The following table collects calculated mean nearest-neighbour distance and surface energy for 8 films that contain selenium. We obtain them with PET-OMAD-S in UPET 0.3.1.

```
crystal          crystal structure    film  mean nearest-neighbour distance (Å)  surface energy (J/m²)
ZnGeSeC(11-20)                 R3m   7.1 Å                               2.0471                   0.67
ZnSe(110)              zinc blende   6.0 Å                               2.3926                   0.43
AlCuSe2(110)                 I-42d  10.0 Å                               2.3556                   0.41
Zn4CdSe5(11-20)                R3m   6.1 Å                               2.4150                   0.39
Cd3Se2S(100)                 I-4m2   6.5 Å                               2.5357                   0.39
ZnCd3Se2S2(010)                 Cm   4.1 Å                               2.3863                   0.31
ZnHgTeSe(11-20)               P3m1   8.6 Å                               2.5003                   0.21
Hg6Te5Se(010)                   Cm  13.7 Å                               2.7242                   0.15
```

The mean nearest-neighbour distance and the surface energy tend to move in opposite directions: a larger mean nearest-neighbour distance usually comes with a lower surface energy. Compare Zn4CdSe5(11-20) with ZnCd3Se2S2(010): the mean nearest-neighbour distance is 2.4150 Å for Zn4CdSe5(11-20) and 2.3863 Å for ZnCd3Se2S2(010), while the surface energy is 0.39 J/m² and 0.31 J/m². So the crystal with the larger mean nearest-neighbour distance here has the higher surface energy. The smallest mean nearest-neighbour distance belongs to ZnGeSeC(11-20) (2.0471 Å), the largest mean nearest-neighbour distance to Hg6Te5Se(010) (2.7242 Å).